The table below lists the Poisson's ratio, heat capacity at 300 K and mean nearest-neighbour distance of 6 crystals that contain arsenic, as calculated with PBEsol in VASP.

| crystal | Poisson's ratio | isobaric heat capacity at 300 K (J/(K·mol of atoms)) | mean nearest-neighbour distance (Å) |
|---|---|---|---|
| LaAs (rock salt) | 0.2528 | 24.5 | 3.0553 |
| SrRu2As2 (I4/mmm) | 0.2534 | 24.0 | 2.5942 |
| In3SbAs2 (I-4m2) | 0.3006 | 24.0 | 2.6810 |
| Y4As3P (Pm-3m) | 0.2261 | 23.8 | 2.8571 |
| NiAsS (P2_13) | 0.2767 | 23.2 | 2.3096 |
| Al4AsP3 (P3m1) | 0.2815 | 21.1 | 2.3829 |

A tendency is apparent: where the mean nearest-neighbour distance is larger, the heat capacity at 300 K is usually higher as well. One exception is Y4As3P, compared with SrRu2As2. Although the mean nearest-neighbour distance of Y4As3P is larger (2.8571 Å against 2.5942 Å), its heat capacity at 300 K (23.8 J/(K·mol of atoms)) is lower than that of SrRu2As2 (24.0 J/(K·mol of atoms)).